This table holds calculated bulk modulus, Young's modulus, elastic constant C13 and longitudinal speed of sound for 15 crystals of space group R3m that contain selenium. The method is PBEsol, the unnamed program.

| crystal | bulk modulus (GPa) | Young's modulus (GPa) | C13 (GPa) | longitudinal speed of sound (km/s) |
|---|---|---|---|---|
| Zn3Be2SeS4 | 80.44 | 101.70 | 46.0 | 5.81 |
| Zn4CdSe2S3 | 68.45 | 71.92 | 43.5 | 4.64 |
| CuGeAsSe | 72.19 | 74.66 | 43.3 | 4.42 |
| Zn5TeSeS3 | 67.48 | 78.71 | 39.8 | 4.70 |
| Cd3HgSe3S | 53.94 | 42.29 | 39.1 | 3.49 |
| SnPb3Te2Se2 | 49.38 | 73.11 | 38.2 | 3.34 |
| Cd5Se4S | 53.58 | 43.23 | 38.2 | 3.68 |
| Hg5Te2Se2S | 47.54 | 37.16 | 33.5 | 2.87 |
| Mg2Zn3TeSe4 | 52.77 | 48.88 | 33.4 | 4.10 |
| GeSe | 51.89 | 83.82 | 33.2 | 4.10 |
| ZnTlAsSe | 52.12 | 57.66 | 31.5 | 3.50 |
| MgCd4Te3Se2 | 43.58 | 38.01 | 30.5 | 3.41 |
| GaCdSbSe | 51.30 | 61.04 | 30.2 | 3.84 |
| Ge4TeSe3 | 46.40 | 75.69 | 29.6 | 3.86 |
| Tl3BiSe3 | 22.88 | 22.70 | 19.3 | 2.00 |

A higher elastic constant C13 tends to go with a higher bulk modulus. SnPb3Te2Se2 and ZnTlAsSe run against this: SnPb3Te2Se2 has the higher elastic constant C13 (38.2 GPa against 31.5 GPa), yet its bulk modulus is lower (49.38 GPa against 52.12 GPa).

The tendency also fails for Hg5Te2Se2S and GeSe: with 33.5 GPa against 33.2 GPa, Hg5Te2Se2S has a higher elastic constant C13, while its bulk modulus of 47.54 GPa is lower than GeSe's 51.89 GPa. At 46.0 GPa, the elastic constant C13 of Zn3Be2SeS4 is the highest in the table. At 19.3 GPa, that of Tl3BiSe3 is the lowest.